For 6 crystals of space group P-42_1m that contain germanium, I calculated the lattice parameter c, mean nearest-neighbour distance and band gap with PBEsol in GPAW. The results are in the table below.

```
crystal      c (Å)  mean nearest-neighbour distance (Å)  band gap (eV)
Ba2CdGe2O7  5.5352                               1.9613           2.87
Ba2MgGe2O7  5.5519                               1.9391           3.61
Ba2ZnGe2O7  5.5689                               1.9367           3.09
TiGeO4      5.8926                               1.9093           1.46
HfGeO4      6.1560                               1.9385           2.41
NaGe5       7.8197                               2.5425           0.00
```

The largest lattice parameter c belongs to NaGe5 (7.8197 Å), and the smallest lattice parameter c to Ba2CdGe2O7 (5.5352 Å). There is a general tendency for the band gap to be smaller where the lattice parameter c is larger. An exception can be seen in Ba2MgGe2O7, whose lattice parameter c (5.5519 Å) is larger than that of Ba2CdGe2O7 (5.5352 Å), while its band gap (3.61 eV) is larger than that of Ba2CdGe2O7 (2.87 eV).